Calculated values for crystals that contain sodium, volume per atom and effective hole mass

The following table gives calculated volume per atom and effective hole mass for 14 crystals that contain sodium. The calculations used r2SCAN and were carried out in the unnamed plane-wave code.

| crystal | volume per atom (Å³) | hole mass (mₑ) |
|---|---|---|
| NaSb (P2_1/c) | 29.83 | 0.7 |
| Na2La2Si3O10 (I4/mmm) | 10.75 | 1.3 |
| NaLiTeSe (P3m1) | 26.00 | 0.5 |
| Na4Ag5P3 (P-1) | 32.27 | 0.6 |
| Na6BiSb (P-6m2) | 29.92 | 0.2 |
| NaH (rock salt) | 13.78 | 1.5 |
| NaLiH4N2 (Fdd2) | 9.28 | 1.4 |
| Ba3Na3BiP2 (P-6) | 31.41 | 0.3 |
| Na4HgAs2 (R-3m) | 28.08 | 0.7 |
| Na2SrCdSb2 (Pmc2_1) | 29.57 | 0.6 |
| BaNa2SiS4 (I-42m) | 24.62 | 1.3 |
| BaNa2SiTe4 (I-42m) | 35.24 | 0.7 |
| Na2MoO4 (Cmcm) | 14.85 | 2.1 |
| Na3V6N11 (P4bm) | 13.89 | 1.7 |

Sorting by effective hole mass and by volume per atom gives broadly opposite orders, since crystals with a larger effective hole mass tend to have a smaller volume per atom. BaNa2SiTe4 and NaLiTeSe go against this tendency. The effective hole mass of BaNa2SiTe4 (0.7 mₑ) is larger than that of NaLiTeSe (0.5 mₑ), yet its volume per atom (35.24 Å³) is larger than the volume per atom of NaLiTeSe (26.00 Å³). The mean effective hole mass is 0.5 mₑ among the 3 crystals that contain antimony and 1.1 mₑ among those that do not.